This table gives computed bulk modulus, maximum atomic spin moment and longitudinal speed of sound for 6 crystals of two elements. The calculations used PBEsol as implemented in VASP 6.6.1.

| crystal | structure | bulk modulus (GPa) | max. spin moment of an atom (μB) | longitudinal speed of sound (km/s) |
|---|---|---|---|---|
| FeRu3 | Cu3Au type | 296.2 | 1.32 | 6.76 |
| AlNi3 | Cu3Au type | 202.5 | 0.24 | 6.50 |
| FePd3 | Pmmm | 199.6 | 3.13 | 5.13 |
| VAg3 | P4/mmm | 123.2 | 1.55 | 4.28 |
| CePt | CsCl type | 110.1 | 0.65 | 3.14 |
| GdSb | rock salt | 61.5 | 6.79 | 3.71 |

At 6.76 km/s, FeRu3 shows the highest longitudinal speed of sound of the set. CePt shows the lowest, with 3.14 km/s. We observe a positive trend between the longitudinal speed of sound and the bulk modulus. Exceptions may occur. The trend does not hold for GdSb and CePt. GdSb has a longitudinal speed of sound of 3.71 km/s, which is higher than the 3.14 km/s of CePt. Its bulk modulus of 61.5 GPa is still lower than the 110.1 GPa of CePt.